Table of lattice parameter c, formation energy and volume per atom: crystals of space group P2/c

The table lists lattice parameter c, formation energy and volume per atom for 12 crystals of space group P2/c. All values were calculated with SevenNet-l3i5+D3(BJ) in SevenNet 0.13.0.

| crystal | c (Å) | formation energy (eV/atom) | volume per atom (Å³) |
|---|---|---|---|
| ZrBr4 | 6.55 | −1.605 | 32.307 |
| ZrCl4 | 6.22 | −1.897 | 27.661 |
| HfCl4 | 6.19 | −1.964 | 27.301 |
| SnCl4 | 6.21 | −1.055 | 27.273 |
| ZrHfO4 | 6.03 | −3.466 | 14.326 |
| HfSnO4 | 5.97 | −2.617 | 13.997 |
| HfTiO4 | 5.74 | −3.305 | 12.758 |
| Hf2N2O | 7.87 | −2.277 | 12.404 |
| YTaO4 | 5.33 | −3.309 | 12.396 |
| NbInO4 | 5.19 | −2.208 | 12.394 |
| HfGeO4 | 5.65 | −2.557 | 12.242 |
| ScTaO4 | 5.13 | −3.236 | 11.777 |

Mostly, the volume per atom is larger in crystals whose lattice parameter c is larger. Hf2N2O and HfCl4 go against this. Hf2N2O has the larger lattice parameter c (7.87 Å against 6.19 Å), yet its volume per atom is smaller: 12.404 Å³ against 27.301 Å³. Mean volume per atom: 12.787 Å³ for the 8 crystals that contain oxygen, 28.636 Å³ for the others.